### Density and Poisson's ratio of crystals that contain silver

Below are density and Poisson's ratio of 10 crystals that contain silver. They come from PBEsol calculations run in VASP.

| crystal | density (g/cm³) | Poisson's ratio |
|---|---|---|
| AgI (rock salt) | 7.275 | 0.3646 |
| Sc2AgAsSe2 (I-4m2) | 4.432 | 0.4443 |
| InAg3 (Pmm2) | 10.222 | 0.3894 |
| K2AgAs (Cmcm) | 3.734 | 0.2789 |
| Ca2InAgSe4 (I-42m) | 4.170 | 0.4498 |
| GaAgHg2Se4 (I-42m) | 6.982 | 0.3666 |
| AgAsN2 (I-42d) | 6.874 | 0.3647 |
| CuAgBi2O4 (P-6m2) | 7.694 | 0.4166 |
| LiAgF2 (R-3m) | 5.412 | 0.3947 |
| Al2GaAg3S6 (P31m) | 4.909 | 0.3273 |

No clear pattern links the density to the Poisson's ratio in this set. For the Poisson's ratio, K2AgAs marks the low end of the table and Ca2InAgSe4 the high end.